Calculated with PBE in VASP 6.6.1, the work function, surface energy and density of states near the Fermi level of 11 films with (010) faces are collected in the table below.

```
crystal        crystal structure    film  work function (eV)  surface energy (J/m²)  DOS within 0.2 eV of the Fermi level (states/eV per atom)
Ti5CN4(010)                 Immm   8.5 Å                 3.1                    1.3                                                      0.390
BaSb2(010)                  C2/m  12.9 Å                 3.4                    0.3                                                      0.519
ZrWSi2(010)               Pmc2_1  20.0 Å                 3.5                    1.9                                                      0.675
HfTiSi2(010)              P2_1/m   9.3 Å                 3.7                    1.8                                                      0.486
Ta5NbC6(010)                C2/m   9.5 Å                 4.0                    3.2                                                      0.395
Cu2AgSn(010)              P2_1/m   9.0 Å                 4.5                    0.7                                                      0.287
PdSi(010)                   Pnma   5.2 Å                 4.6                    1.2                                                      0.390
HfVSi4(010)                 Amm2   5.3 Å                 4.6                    1.8                                                      0.742
FeCoB2(010)                 Amm2   4.3 Å                 4.7                    3.2                                                      0.901
NiPtSiGe(010)             Pmc2_1   6.0 Å                 4.7                    1.6                                                      0.627
NiSi(010)                   Pmmn  11.4 Å                 4.9                    1.6                                                      0.370
```

Of all entries, NiSi(010) shows the largest work function and Ti5CN4(010) the smallest, with 4.9 eV and 3.1 eV respectively. Across this set, the work function does not follow the surface energy in any clear way.